## Lattice parameter a, band gap and refractive index of crystals of space group Pm-3m that contain chlorine

None of the values below were measured. The lattice parameter a, band gap and refractive index of these 6 crystals of space group Pm-3m that contain chlorine were calculated with PBEsol in the unnamed plane-wave code. No calculation was needed for the mean atomic mass, which the formula determines.

| crystal | a (Å) | mean atomic mass (u) | band gap (eV) | long-wavelength refractive index |
|---|---|---|---|---|
| Li4ClF3 | 4.3857 | 15 | 7.41 | 1.54 |
| K4BrCl3 | 6.3297 | 43 | 4.85 | 1.56 |
| K4Br3Cl | 6.4830 | 54 | 4.49 | 1.60 |
| Li4Cl3F | 4.8864 | 19 | 5.74 | 1.68 |
| Li4BrCl3 | 5.1617 | 27 | 5.92 | 1.78 |
| Li4Br3Cl | 5.3342 | 38 | 5.26 | 1.85 |

Put the crystals in order of mean atomic mass, and they turn out to be in order of lattice parameter a as well, all of them. Looking at lattice parameter a alone, K4Br3Cl leads with 6.4830 Å, and Li4ClF3 trails with 4.3857 Å.

One known tendency of PBEsol is to give band gaps smaller than measured.